## Band gap and Poisson's ratio of crystals of two elements

For 8 crystals of two elements, the band gap and Poisson's ratio given here were computed with PBEsol+D3(BJ), using VASP. The mean atomic mass in the table is not a calculated result but follows directly from the chemical formula.

```
crystal    structure  band gap (eV)  mean atomic mass (u)  Poisson's ratio
CdSe        wurtzite          0.595                 95.69             0.39
AlSb     zinc blende          1.084                 74.37             0.29
InSe        P6_3/mmc          0.418                 96.90             0.28
LuS        rock salt          0.000                103.52             0.30
LaS        rock salt          0.000                 85.48             0.30
TlAs     zinc blende          0.000                139.65             0.33
MgCl2      CdI2 type          5.473                 31.74             0.26
GaAs     zinc blende          0.650                 72.32             0.25
```

As a rule, though with exceptions, a crystal whose Poisson's ratio is higher also has a higher mean atomic mass. Compare CdSe with LuS. The former has the higher Poisson's ratio, 0.39 against 0.30, but its mean atomic mass is lower, 95.69 u against 103.52 u. LaS and InSe likewise run against the tendency, since LaS combines the higher Poisson's ratio of the two, 0.30 versus 0.28, with a mean atomic mass of 85.48 u that is lower than the 96.90 u found for InSe. No crystal here exceeds CdSe in Poisson's ratio, and none falls below GaAs, whose value of 0.25 compares with 0.39 for CdSe.